# Calculated density and mean nearest-neighbour distance of crystals of space group Amm2

Each of the 9 crystals of space group Amm2 in the table was calculated with PBE in CP2K 2026.2, and the columns give the resulting density and mean nearest-neighbour distance. Whether each of these crystals can be made is not shown by calculations of this kind. Some of them exist only on paper.

```
crystal	density (g/cm³)	mean nearest-neighbour distance (Å)
Hf2In3Au3	13.1	2.9319
Zr2In3Au3	11.2	2.9579
Ti2In3Au3	11.1	2.8800
Sc2ZrHf5N2	9.8	2.3792
ZrTiGe2	6.5	2.6761
NbPb2SbO6	6.4	2.0200
Sr2HfTiO6	6.2	2.0901
ZrTiPdSi3	5.6	2.6277
TiGeO3	4.4	1.8617
```

Crystals with a higher density mostly have a larger mean nearest-neighbour distance as well, though not without exception. The tendency does not hold for NbPb2SbO6 and ZrTiPdSi3. With 6.4 g/cm³ against 5.6 g/cm³, NbPb2SbO6 leads in density, while its mean nearest-neighbour distance of 2.0200 Å is smaller than the 2.6277 Å of ZrTiPdSi3. Down one group, with everything else unchanged, the mean nearest-neighbour distance changes direction along the way: Ti2In3Au3 2.8800 Å, Zr2In3Au3 2.9579 Å, Hf2In3Au3 2.9319 Å.